### Crystals of space group P2_1/c compared by lattice parameter c, static permittivity and lattice parameter b

The table collects calculated lattice parameter c, static permittivity and lattice parameter b for 6 crystals of space group P2_1/c. The method was PBE, and the program VASP 6.6.1.

```
crystal	c (Å)	static relative permittivity	b (Å)
ZnGeN2	5.529	10.62	6.4527
ZnSiN2	5.303	9.65	6.2696
ZrO2	5.380	21.82	5.2446
HfO2	5.325	18.72	5.1897
TiO2	5.099	27.95	4.9088
HfGeO4	5.555	27.88	4.6830
```

Looking down the column for static permittivity, we find the highest value for TiO2 (27.95) and the lowest for ZnSiN2 (9.65). As a rule, though not always, the crystals whose lattice parameter b is larger are those whose static permittivity is lower.

Compare ZnGeN2 with ZnSiN2. The lattice parameter b of ZnGeN2 is 6.4527 Å, that of ZnSiN2 6.2696 Å, and yet the static permittivity of ZnGeN2 (10.62) is higher than that of ZnSiN2 (9.65). Along TiO2 27.95, ZrO2 21.82, HfO2 18.72, where one element moves down its group while the rest stay the same, the static permittivity decreases step by step.